## Computed minimum direct gaps of crystals of space group P6_3/mmc

We calculated minimum direct gaps for 7 crystals of space group P6_3/mmc. The method was LDA. The program was Elk. The results are listed below. The crystal structures were relaxed with PBEsol before these calculations. The mean atomic mass is derived from the formula, not from the calculations.

```
crystal  mean atomic mass (u)  minimum direct gap (eV)
Si                         28                    1.164
YAgO2                      57                    2.850
YAuO2                      79                    2.573
Zr2SN2                     49                    1.566
NaS                        28                    1.098
CsBr                      106                    3.884
GaAgO2                     52                    1.846
```

The minimum direct gap ranges from 1.098 eV for NaS to 3.884 eV for CsBr. Where the mean atomic mass is higher, the minimum direct gap is usually larger too. YAuO2 and YAgO2 are one exception to this. The mean atomic mass of YAuO2 is higher (79 u against 57 u). Its minimum direct gap is smaller (2.573 eV against 2.850 eV).